Computed Debye temperature, formation energy and Young's modulus of selected crystals of space group Cm

This table gives Debye temperature, formation energy and Young's modulus for 14 crystals of space group Cm. None of these values are measured. They come from MACE-MPA-0 calculations carried out in MACE. Keep in mind that the mean atomic mass is taken from the formula and is not an outcome of the calculations.

```
crystal      elastic Debye temperature (K)  formation energy (eV/atom)  Young's modulus (GPa)  mean atomic mass (u)
GaBi2SbTe6                           108.2                     -0.0454                   19.8                137.50
Ta5NbC3                              398.6                     -0.5743                  299.7                114.85
Si4Ge4SnPb3                          201.2                      0.2209                   50.9                 95.26
GaCd2CuSe4                           190.8                     -0.5136                   41.1                 84.25
AlGa2Sb2As                           261.9                     -0.2180                   70.7                 80.81
GaIn5As3P3                           255.9                     -0.2571                   68.7                 80.13
Ta3Nb2N5                             565.9                     -1.0949                  453.8                 79.87
Al4CoPd4                             349.8                     -0.6717                  132.1                 65.84
VAlMoGe3                             500.4                     -0.1937                  246.1                 65.29
Lu2NbAlO7                            384.6                     -3.3742                  127.0                 52.89
Na4Mg4Sb3P                           224.5                     -0.3602                   30.6                 48.79
Nb3V2N5                              651.8                     -0.9464                  348.9                 45.06
Al5NiCu4                             485.2                     -0.3088                  168.8                 44.78
MgZnAl3InO8                          591.8                     -2.5803                  184.9                 29.53
```

Nb3V2N5 has the highest Debye temperature in the table (651.8 K), and GaBi2SbTe6 the lowest (108.2 K). The Young's modulus and the Debye temperature tend to go together in this table: a higher Young's modulus usually comes with a higher Debye temperature. Compare Ta5NbC3 with MgZnAl3InO8. Although Ta5NbC3 has the higher Young's modulus (299.7 GPa versus 184.9 GPa), its Debye temperature of 398.6 K is lower than the 591.8 K of MgZnAl3InO8.